# Calculated minimum optical phonon frequency, maximum zone-centre phonon frequency without LO shift and density, crystals that contain antimony

Calculated values of minimum optical phonon frequency, maximum zone-centre phonon frequency without LO shift and density for 8 crystals that contain antimony are given below. All runs used LDA in SIESTA 5.4.2.

\begin{tabular}{lrrr}
\hline
crystal & min. optical phonon at Γ (cm⁻¹) & max. phonon at Γ, no LO shift (cm⁻¹) & density (g/cm³) \\
\hline
ScPtSb (half-Heusler) & 165.4 & 227.49 & 9.70 \\
NbFeSb (half-Heusler) & 216.4 & 273.79 & 8.88 \\
GaBSb2 (C2/m) & 69.3 & 272.88 & 6.95 \\
AlIn6Sb7 (R3) & 46.2 & 297.99 & 5.60 \\
AlBSb2 (R3m) & 58.5 & 561.46 & 5.04 \\
GaAlSb2 (P3m1) & 42.4 & 324.38 & 4.96 \\
Al2GaSb3 (Imm2) & 59.5 & 323.00 & 4.73 \\
GeSb2S4 (I-4m2) & -127.2 & 230.54 & 4.68 \\
\hline
\end{tabular}

The density ranged from 4.68 g/cm³ for GeSb2S4 up to 9.70 g/cm³ for ScPtSb. In most cases, a crystal with a higher density also showed a higher minimum optical phonon frequency. AlIn6Sb7 and Al2GaSb3 were one exception. Although AlIn6Sb7 had the higher density (5.60 g/cm³, against 4.73 g/cm³ for Al2GaSb3), its minimum optical phonon frequency of 46.2 cm⁻¹ was lower than the 59.5 cm⁻¹ of Al2GaSb3. Al2GaSb3 and GeSb2S4 had nearly the same density (4.73 g/cm³ and 4.68 g/cm³) but clearly different values of minimum optical phonon frequency (59.5 cm⁻¹ and -127.2 cm⁻¹).

With LDA, calculated volumes usually came out a little small and the densities correspondingly a little high. In the phonon table, a minus sign marked an imaginary frequency. A structure with such a frequency was not stable in this form.